The table below lists the calculated mean nearest-neighbour distance and electron affinity of 21 films with (001) faces, obtained with PBEsol in VASP 6.6.1.

| crystal | crystal structure | film | mean nearest-neighbour distance (Å) | electron affinity (eV) |
|---|---|---|---|---|
| Cs2NaAgCl4(001) | – | 11 Å, Na at the surface | 2.774 | 2.18 |
| Li3Cu2I5(001) | – | 15 Å, Cu at the surface | 2.747 | 4.40 |
| AgCl(001) | – | 8 Å, Ag at the surface | 2.694 | 4.41 |
| KF(001) | – | 8 Å, K at the surface | 2.616 | 0.79 |
| Na2CdSnS4(001) | I-42m | 16.4 Å | 2.567 | 5.61 |
| InS(001) | Pnnm | 5.9 Å | 2.431 | 4.75 |
| RuSe2(001) | Pa-3 | 6.0 Å | 2.387 | 4.41 |
| Ba2SnO4(001) | I4/mmm | 6.6 Å | 2.285 | 1.32 |
| ScInN2(001) | I4_1/amd | 6.8 Å | 2.204 | 3.78 |
| Zr3S2O4(001) | – | 8 Å, S at the surface | 2.139 | 5.22 |
| ZnO(001) | rock salt | 6.4 Å | 2.119 | 4.41 |
| Mg2ZnO3(001) | C2/m | 17.0 Å | 2.060 | 3.60 |
| SnO2(001) | Pbcn | 7.9 Å | 2.023 | 6.62 |
| SrNiO2(001) | Cmcm | 7.4 Å | 2.006 | 3.21 |
| HfTiO4(001) | P2_1 | 15.1 Å | 1.969 | 1.88 |
| ZrTiO4(001) | P2/c | 10.2 Å | 1.931 | 3.86 |
| TiGeO4(001) | P2_1/c | 7.4 Å | 1.843 | 4.78 |
| MgWO4(001) | P2/c | 4.9 Å | 1.811 | 3.36 |
| Al4GeO8(001) | C2/m | 7.6 Å | 1.786 | 4.80 |
| AlGaSi2O7(001) | – | 9 Å, Ga at the surface | 1.651 | 2.77 |
| SiGeO4(001) | P2_1 | 7.0 Å | 1.627 | 5.13 |

Among these crystals, SnO2(001) has the largest electron affinity at 6.62 eV, while KF(001) has the smallest at 0.79 eV. For these crystals, the electron affinity and the mean nearest-neighbour distance appear to vary independently of each other. InS(001) and TiGeO4(001) have nearly the same electron affinity (4.75 eV and 4.78 eV), yet their mean nearest-neighbour distance values differ clearly, at 2.431 Å and 1.843 Å.